**Formation energies of selected crystals of space group P2/m**

Calculation setup: PBE+D3(BJ), code GPAW 26.7.0. The table gives formation energies for 7 crystals of space group P2/m. The mean atomic mass is not a calculated result. It follows directly from the formula.

```
crystal	mean atomic mass (u)	formation energy (eV/atom)
Zr3TaSe8	90.5	-1.200
Pt2Se3S	109.9	-0.388
HfSn3S8	65.9	-0.811
Sn2TeSe2S	92.5	-0.318
MgZnH4O4	15.8	-1.468
TaNb3Te8	123.4	-0.398
Ti2TaSnSe8	85.6	-0.802
```

Mean atomic mass tends to follow formation energy: the entries with a higher formation energy mostly show a higher mean atomic mass. Sn2TeSe2S and TaNb3Te8 do not fit the tendency. The formation energy of Sn2TeSe2S is higher (−0.318 eV/atom against −0.398 eV/atom), while its mean atomic mass is lower (92.5 u against 123.4 u). The formation energy of Sn2TeSe2S is the highest in the set (−0.318 eV/atom), and that of MgZnH4O4 is the lowest (−1.468 eV/atom). Mean formation energy: −0.506 eV/atom for the 3 crystals that contain sulfur, −0.967 eV/atom for the remaining ones.